# The minimum direct gap and effective electron mass of crystals of space group P3m1

Using LDA in FLEUR MaX-R8.1, we calculated the minimum direct gap and effective electron mass of 6 crystals of space group P3m1, and the results are collected in the table below. Before any of these values were calculated, the structures were relaxed using PBEsol. Mean atomic masses come straight from the formulae rather than from the calculations.

| crystal | minimum direct gap (eV) | mean atomic mass (u) | electron mass (mₑ) |
|---|---|---|---|
| Mg2SbCl | 0.75 | 51 | 0.19 |
| MgZnCd2Te4 | 0.83 | 103 | 0.08 |
| Sr2SbCl | 1.08 | 83 | 0.26 |
| NaLi5P2 | 1.61 | 15 | 0.35 |
| LaScO3 | 3.72 | 46 | 1.03 |
| LuScO3 | 3.89 | 54 | 0.98 |

The effective electron mass and the minimum direct gap move together for most of these crystals, a larger effective electron mass generally coming with a larger minimum direct gap. The comparison of Mg2SbCl with MgZnCd2Te4 goes against the trend. With 0.19 mₑ to 0.08 mₑ, Mg2SbCl has the larger effective electron mass, but with 0.75 eV to 0.83 eV, its minimum direct gap is the smaller of the two.